### Computed formation energy and maximum zone-centre phonon frequency without LO shift of crystals that contain zinc

This table collects calculated formation energy and maximum zone-centre phonon frequency without LO shift for 16 crystals that contain zinc. The method throughout is PBEsol, and the program is VASP.

| crystal | formation energy (eV/atom) | max. phonon at Γ, no LO shift (cm⁻¹) |
|---|---|---|
| ZnCdHgS3 (P3m1) | −0.505 | 323 |
| ZnIn2Ni (P-3m1) | −0.067 | 271 |
| VZn3 (Cu3Au type) | −0.063 | 277 |
| ZnAl4CdO8 (F-43m) | −2.622 | 815 |
| ZrZn2Ga (P4/mmm) | −0.460 | 242 |
| MgZn3CdS5 (R3m) | −0.871 | 390 |
| ZnAu (NiAs type) | −0.118 | 187 |
| ZnGa6SiN8 (P-42m) | −0.649 | 800 |
| Mg2ZnPd (P4/mmm) | −0.415 | 297 |
| SrZn2 (cubic Laves) | −0.152 | 134 |
| ZnBeHgTe3 (P3m1) | −0.234 | 460 |
| Zn3Be2Se4S (I-4m2) | −0.727 | 541 |
| MgZn2S3 (R3m) | −0.999 | 377 |
| Zn3CdO4 (Cm) | −1.342 | 530 |
| ZnHgS2 (R3m) | −0.458 | 324 |
| Zn3Cd2Te2S3 (R3m) | −0.509 | 322 |

The formation energy ranges from −2.622 eV/atom for ZnAl4CdO8 to −0.063 eV/atom for VZn3. Broadly, the formation energy moves against the maximum zone-centre phonon frequency without LO shift: a higher maximum zone-centre phonon frequency without LO shift mostly goes with a lower formation energy.

One exception is ZnBeHgTe3. Its maximum zone-centre phonon frequency without LO shift is higher than that of Zn3Cd2Te2S3 (460 cm⁻¹ against 322 cm⁻¹), yet its formation energy is higher (−0.234 eV/atom against −0.509 eV/atom). Another case that does not follow the tendency involves VZn3 and SrZn2. With 277 cm⁻¹, the maximum zone-centre phonon frequency without LO shift of VZn3 is higher than the 134 cm⁻¹ of SrZn2, while the formation energy of VZn3 is higher, −0.063 eV/atom against −0.152 eV/atom. For the 5 crystals that contain cadmium, the mean formation energy comes to −1.170 eV/atom. The remaining crystals give a mean of −0.395 eV/atom. ZnAl4CdO8 and ZnGa6SiN8 have nearly the same maximum zone-centre phonon frequency without LO shift (815 cm⁻¹ and 800 cm⁻¹), but clearly different formation energies: −2.622 eV/atom and −0.649 eV/atom.